## The density and mean nearest-neighbour distance of crystals that contain indium from calculation

For 10 crystals that contain indium, the density and mean nearest-neighbour distance were computed with SIESTA using WC. The values are collected in the table below.

| crystal | density (g/cm³) | mean nearest-neighbour distance (Å) |
|---|---|---|
| In4Sb3As (P-43m) | 5.57 | 2.7469 |
| In2Cu2Se3S (C2) | 5.46 | 2.3901 |
| In5AsP4 (I-4m2) | 4.87 | 2.5710 |
| Ga3In2As5 (Imm2) | 5.32 | 2.5048 |
| InPt3 (Cu3Au type) | 18.04 | 2.8348 |
| GaIn2P3 (I-4m2) | 4.52 | 2.4773 |
| InAgBi (Imm2) | 9.81 | 3.1062 |
| ScGa2InSe6 (R3) | 5.50 | 2.5954 |
| SrIn3 (Cu3Au type) | 6.53 | 3.3861 |
| AlInSbN (P3m1) | 5.29 | 2.1718 |

The mean nearest-neighbour distance ranges from 2.1718 Å for AlInSbN to 3.3861 Å for SrIn3. A larger mean nearest-neighbour distance generally goes along with a higher density in this table. Counter to this trend, the mean nearest-neighbour distance of In5AsP4 (2.5710 Å) is larger than that of In2Cu2Se3S (2.3901 Å), and yet the density of In5AsP4 (4.87 g/cm³) is lower than that of In2Cu2Se3S (5.46 g/cm³).